Here we collect 11 films that contain aluminium and list their work function and surface energy. All values were calculated with PBEsol, using the unnamed plane-wave code.

| crystal | crystal structure | film | work function (eV) | surface energy (J/m²) |
|---|---|---|---|---|
| Al5NiCu2Ag2(010) | Cm | 4.1 Å | 4.518 | 1.360 |
| Y2Mn2AlSb(010) | Amm2 | 5.9 Å | 3.460 | 1.410 |
| Ti6Al5Ga(001) | C2/m | 11.8 Å | 4.143 | 1.837 |
| Al2CoNi(001) | P2_1 | 4.6 Å | 4.407 | 2.135 |
| TaAl3(100) | I4/mmm | 3.8 Å | 4.334 | 2.205 |
| Al3Cu2(11-20) | P-3m1 | 8.2 Å | 4.494 | 1.128 |
| Al3NiRu(110) | I4mm | 8.6 Å | 4.670 | 1.776 |
| BaAl4(100) | I4/mmm | 9.0 Å | 3.531 | 0.912 |
| AlGaSbP(11-20) | R3m | 6.3 Å | 5.030 | 0.643 |
| AlCuAg(100) | Imm2 | 9.1 Å | 4.380 | 1.544 |
| Al2NiCu(110) | P4/mmm | 10.2 Å | 4.691 | 1.505 |

The work function runs from 3.460 eV for Y2Mn2AlSb(010) up to 5.030 eV for AlGaSbP(11-20). Sorting the table by work function does not put the surface energy in any recognisable order. Take TaAl3(100) and AlCuAg(100). Their work functions are close, 4.334 eV and 4.380 eV, while their surface energies are clearly apart, 2.205 J/m² and 1.544 J/m².